This section looks at 15 crystals of the CsCl type. For each of them, the lattice parameter a and density were calculated with r2SCAN+rVV10, using VASP.

```
crystal	a (Å)	density (g/cm³)
LiF	2.4932	2.78
AlO	2.7319	3.50
HfN	2.7897	14.72
BAs	2.9203	5.72
LaN	3.1544	8.09
BBi	3.3594	9.62
PbS	3.6205	8.37
CaSe	3.6246	4.15
CuI	3.6264	6.63
CdTe	3.7433	7.60
PbSe	3.7472	9.03
LaAg	3.7920	7.52
TlCl	3.7974	7.27
SnTe	3.8229	7.32
TlBr	3.9530	7.64
```

Looking at the density, the two ends of the range are HfN with 14.72 g/cm³ and LiF with 2.78 g/cm³. In this table, there is no clear relation between the density and the lattice parameter a.